## Crystals that contain arsenic: minimum optical phonon frequency, density and maximum zone-centre phonon frequency without LO shift

Calculations with PET-OMAD-S in UPET 0.3.1 supplied the minimum optical phonon frequency, density and maximum zone-centre phonon frequency without LO shift for the 14 crystals that contain arsenic listed here. The column for mean atomic mass stands apart from the others, since it is obtained from the formula alone.

```json
[
  {"crystal": "BaCd2As2", "structure": "P-3m1", "min. optical phonon at Γ (cm⁻¹)": 56.1, "density (g/cm³)": 6.4, "max. phonon at Γ, no LO shift (cm⁻¹)": 161.3, "mean atomic mass (u)": 102.40},
  {"crystal": "SbAs3Te5Se", "structure": "Cm", "min. optical phonon at Γ (cm⁻¹)": 37.5, "density (g/cm³)": 6.5, "max. phonon at Γ, no LO shift (cm⁻¹)": 188.4, "mean atomic mass (u)": 106.35},
  {"crystal": "GaIn4Sb3As2", "structure": "R3m", "min. optical phonon at Γ (cm⁻¹)": 26.0, "density (g/cm³)": 5.6, "max. phonon at Γ, no LO shift (cm⁻¹)": 210.1, "mean atomic mass (u)": 104.41},
  {"crystal": "TaNbSbAs", "structure": "Imm2", "min. optical phonon at Γ (cm⁻¹)": 112.9, "density (g/cm³)": 10.3, "max. phonon at Γ, no LO shift (cm⁻¹)": 273.3, "mean atomic mass (u)": 117.63},
  {"crystal": "RbCd2AsS", "structure": "I-4m2", "min. optical phonon at Γ (cm⁻¹)": 15.5, "density (g/cm³)": 4.4, "max. phonon at Γ, no LO shift (cm⁻¹)": 314.6, "mean atomic mass (u)": 83.45},
  {"crystal": "AlGaBiAs", "structure": "Pmm2", "min. optical phonon at Γ (cm⁻¹)": 53.3, "density (g/cm³)": 5.8, "max. phonon at Γ, no LO shift (cm⁻¹)": 314.9, "mean atomic mass (u)": 95.15},
  {"crystal": "Al2In4Sb3As3", "structure": "Pmm2", "min. optical phonon at Γ (cm⁻¹)": 34.5, "density (g/cm³)": 5.2, "max. phonon at Γ, no LO shift (cm⁻¹)": 325.3, "mean atomic mass (u)": 91.94},
  {"crystal": "VInCd2As4", "structure": "I-4", "min. optical phonon at Γ (cm⁻¹)": 40.5, "density (g/cm³)": 5.5, "max. phonon at Γ, no LO shift (cm⁻¹)": 325.6, "mean atomic mass (u)": 86.28},
  {"crystal": "BaMg2AsP", "structure": "P4mm", "min. optical phonon at Γ (cm⁻¹)": 70.0, "density (g/cm³)": 3.4, "max. phonon at Γ, no LO shift (cm⁻¹)": 368.8, "mean atomic mass (u)": 58.37},
  {"crystal": "CdSiAs2", "structure": "Aem2", "min. optical phonon at Γ (cm⁻¹)": 32.1, "density (g/cm³)": 5.0, "max. phonon at Γ, no LO shift (cm⁻¹)": 395.5, "mean atomic mass (u)": 72.58},
  {"crystal": "GaIn3As3N", "structure": "Pmm2", "min. optical phonon at Γ (cm⁻¹)": 40.7, "density (g/cm³)": 5.8, "max. phonon at Γ, no LO shift (cm⁻¹)": 395.8, "mean atomic mass (u)": 81.62},
  {"crystal": "B2SbAs", "structure": "P3m1", "min. optical phonon at Γ (cm⁻¹)": 86.7, "density (g/cm³)": 5.8, "max. phonon at Γ, no LO shift (cm⁻¹)": 651.8, "mean atomic mass (u)": 54.58},
  {"crystal": "In6BAs2P5", "structure": "I4mm", "min. optical phonon at Γ (cm⁻¹)": -375.5, "density (g/cm³)": 5.8, "max. phonon at Γ, no LO shift (cm⁻¹)": 845.7, "mean atomic mass (u)": 71.75},
  {"crystal": "Li3Cu3AsN", "structure": "Pmmm", "min. optical phonon at Γ (cm⁻¹)": -242.3, "density (g/cm³)": 3.2, "max. phonon at Γ, no LO shift (cm⁻¹)": 884.0, "mean atomic mass (u)": 37.55}
]
```

Among these crystals, Li3Cu3AsN has the highest maximum zone-centre phonon frequency without LO shift, at 884.0 cm⁻¹, and BaCd2As2 the lowest, at 161.3 cm⁻¹. A higher maximum zone-centre phonon frequency without LO shift usually goes along with a lower mean atomic mass, although the pattern is not strict. The tendency does not hold everywhere. For TaNbSbAs, the maximum zone-centre phonon frequency without LO shift is 273.3 cm⁻¹, above the 161.3 cm⁻¹ of BaCd2As2, but the mean atomic mass of TaNbSbAs, 117.63 u, is higher than that of BaCd2As2, 102.40 u. Where the table lists a negative phonon frequency, the value is in fact imaginary. The structure in this form is therefore not stable.